Calculations with PBEsol in VASP 6.6.1 give the change in volume per atom and distance to the site's neighbours of the 12 point defects in crystals that contain calcium shown in the table.

```
crystal    crystal structure                      defect  change in volume (%)  mean distance to neighbours (Å)
CaNiGeH               P4/nmm                    12.5% Ga                   0.1                            2.353
CaLaCd2              Heusler                    12.5% Sc                  -1.3                            3.179
CaB6                   Pm-3m                     4.17% C                  -1.7                            1.659
CaNiH3      cubic perovskite  Sr-doped, cell of 40 atoms                   1.7                            2.518
Ca3Cu8                 Im-3m                    3.12% Cd                   1.9                            2.586
CaMg2Sb2               P-3m1                    8.33% Ge                  -1.4                            2.869
CaMg5Te6                  Cm                      20% Ga                  -3.7                            2.736
CaCl2                   Pnnm                      25% Sb                   2.4                            2.850
CaS                rock salt                     12.5% P                   1.1                            2.853
SrCaTi2O6               Cmcm                    12.5% Fe                  -1.2                            1.895
CaMoO4                I4_1/a                     12.5% N                   1.2                            1.826
CaHgBi          half-Heusler  Mg-doped, cell of 24 atoms                   0.2                            3.120
```

CaCl2 with 25% Sb has the largest change in volume per atom in the table, at 2.4 %, and CaMg5Te6 with 20% Ga the smallest, at -3.7 %. Across the table, change in volume per atom does not follow distance to the site's neighbours in any evident way. The distance to the site's neighbours of CaMg2Sb2 with 8.33% Ge (2.869 Å) is close to that of CaS with 12.5% P (2.853 Å), while the change in volume per atom is -1.4 % and 1.1 % respectively.